Point defects in crystals that contain lanthanum: outward shift of the neighbours, defect formation energy and maximum shift of a host atom

The table below lists the calculated outward shift of the neighbours, defect formation energy and maximum shift of a host atom of 10 point defects in crystals that contain lanthanum. All values were obtained with SevenNet-0 in SevenNet.

```
crystal     crystal structure                                             defect  mean outward shift of neighbours (Å)  defect formation energy (eV)  max. shift of a host atom (Å)
La2O3                   P-3m1                       La vacancy, cell of 29 atoms                                 0.384                          2.97                           0.97
LaAlO3                   R-3c                La-on-Al antisite, cell of 40 atoms                                 0.262                          4.43                           0.40
LaPd5                  P6/mmm  La-on-Pd antisite (6-fold site), cell of 36 atoms                                 0.117                         -1.49                           0.38
LaYTa2O8                   P2   Y-on-Ta antisite (site 2 of 2), cell of 24 atoms                                 0.203                          3.95                           0.33
LaTaSi2O8               I-4m2                       La vacancy, cell of 47 atoms                                -0.070                         12.53                           0.28
LaPtSb           half-Heusler                       Sb vacancy, cell of 23 atoms                                 0.192                          2.16                           0.19
LaAuGe                 P6_3mc                       Ge vacancy, cell of 23 atoms                                -0.156                          1.49                           0.16
La2CuAgSb4              P-4m2                       Cu vacancy, cell of 31 atoms                                -0.008                          0.34                           0.07
LaIn3              Cu3Au type                In-on-La antisite, cell of 32 atoms                                -0.029                          2.60                           0.03
La2BiTe              I4_1/amd                Bi-on-Te antisite, cell of 32 atoms                                -0.001                          1.14                           0.01
```

The outward shift of the neighbours ranges from -0.156 Å for the Ge vacancy in LaAuGe to 0.384 Å for the La vacancy in La2O3. The outward shift of the neighbours and the maximum shift of a host atom tend to rise together: a larger outward shift of the neighbours usually comes with a larger maximum shift of a host atom.

Against this trend, the Bi-on-Te antisite in La2BiTe has a larger outward shift of the neighbours than the La vacancy in LaTaSi2O8 (-0.001 Å versus -0.070 Å), and still the maximum shift of a host atom of the Bi-on-Te antisite in La2BiTe is smaller: 0.01 Å against 0.28 Å. The mean outward shift of the neighbours is 0.019 Å for the crystals outside the group of 4 that contain oxygen, and 0.195 Å within that group.

Defect energies here refer to neutral defects and to exchange of atoms with the pure elements.